# Data set: Poisson's ratio and elastic constant C12 of crystals of three elements

This data set contains 8 crystals of three elements. For each, VASP 6.6.1 with optB88-vdW provides the calculated Poisson's ratio and elastic constant C12.

```
crystal                    Poisson's ratio  C12 (GPa)
TaAlRu2 (Heusler)                   0.2746     150.75
NbAlRu2 (Heusler)                   0.2879     148.21
TiPtSi (half-Heusler)               0.3238     135.38
B4PN3 (P-43m)                       0.1413     131.81
HfPtSi (half-Heusler)               0.3282     131.42
CuPd2Sn (P4/mmm)                    0.3659     114.94
CaTiO3 (cubic perovskite)           0.2531      99.42
GaBP2 (P-4m2)                       0.1987      29.97
```

The table's highest elastic constant C12 belongs to TaAlRu2 (150.75 GPa), its lowest to GaBP2 (29.97 GPa). The Poisson's ratio varies without any clear dependence on the elastic constant C12. B4PN3 and HfPtSi have nearly the same elastic constant C12 (131.81 GPa and 131.42 GPa) but clearly different Poisson's ratios (0.1413 and 0.3282).